### Table of distance to the site's neighbours and density of states near the Fermi level for point defects in crystals that contain tin

The distance to the site's neighbours and density of states near the Fermi level below were calculated for 8 point defects in crystals that contain tin with r2SCAN, using VASP 6.6.1.

```
crystal     crystal structure                                         defect  mean distance to neighbours (Å)  DOS within 0.4 eV of the Fermi level (states/eV per atom)
Si2GeSn2                 Imm2                                         25% In                           2.7478                                                      0.169
GeSnSe4                     –                                  25% Sb, sheet                           2.7160                                                      0.182
Nb2SnC               P6_3/mmc                     Cl-doped, cell of 32 atoms                           2.3924                                                      0.520
Si3Ge2SnC2               Pmm2  25% Bi, +3% biaxial strain in the (001) plane                           2.7142                                                      0.196
ZrSnSe2S2                   –                                16.7% Al, sheet                           2.5251                                                      0.215
Ge3Sn                   P-4m2                                       16.7% Al                           2.5082                                                      0.329
TiCo2Sn               Heusler                     In-doped, cell of 32 atoms                           2.6404                                                      0.296
Sc2SnS4                P4/mmm                                        6.25% N                           2.4019                                                      0.263
```

Crystals with a larger distance to the site's neighbours mostly have a lower density of states near the Fermi level. Compare Ge3Sn with 16.7% Al and Sc2SnS4 with 6.25% N: the distance to the site's neighbours of Ge3Sn with 16.7% Al is larger (2.5082 Å against 2.4019 Å), but its density of states near the Fermi level is higher (0.329 states/eV per atom against 0.263 states/eV per atom). Crystals that contain germanium (4 in the table) average 0.219 states/eV per atom in density of states near the Fermi level, the rest 0.324 states/eV per atom.